Here are 13 phosphorus-doped crystals that contain arsenic with their gap between filled and empty levels and substitution energy. The values come from r2SCAN calculations run in VASP 6.6.1.

| crystal | crystal structure | defect | gap between filled and empty levels (eV) | substitution energy (eV) |
|---|---|---|---|---|
| AlAs | wurtzite | P-doped, cell of 48 atoms | 2.12 | −0.2 |
| BAs | zinc blende | P-doped, cell of 54 atoms | 1.37 | −0.7 |
| Al3CuAs2Se2 | P-4m2 | P-doped, cell of 32 atoms | 1.35 | −0.2 |
| Al4SbAs3 | P-43m | P-doped, cell of 32 atoms | 1.31 | −1.2 |
| ZnCdAs4 | F222 | P-doped, cell of 24 atoms | 0.76 | 0.0 |
| Si3As4 | P-43m | P-doped, cell of 28 atoms | 0.64 | −0.1 |
| AlIn5As6 | Cm | P-doped, cell of 24 atoms | 0.46 | 0.0 |
| ZnSnAs2 | I-42d | P-doped, cell of 32 atoms | 0.37 | 0.0 |
| GaAs | zinc blende | P-doped, cell of 32 atoms | 0.26 | 2.9 |
| GaIn3As4 | R3m | P-doped, cell of 32 atoms | 0.08 | 0.0 |
| In2SbAs | I-42d | P-doped, cell of 32 atoms | 0.03 | 0.1 |
| Sr2As | I4/mmm | P-doped, cell of 30 atoms | 0.00 | 0.3 |
| Ga6In2Sb3As5 | P3m1 | P-doped, cell of 48 atoms | 0.00 | 0.1 |

As a rule, though with exceptions, the gap between filled and empty levels is smaller where the substitution energy is higher. P-doped AlAs and P-doped Al4SbAs3 go against this. P-doped AlAs has the higher substitution energy of the two (−0.2 eV against −1.2 eV), yet its gap between filled and empty levels is larger: 2.12 eV against 1.31 eV. 4 of the crystals contain aluminium. Their gap between filled and empty levels averages 1.31 eV, while the others come to 0.39 eV.

Defect energies are given for neutral defects, with atoms exchanged with the pure elements.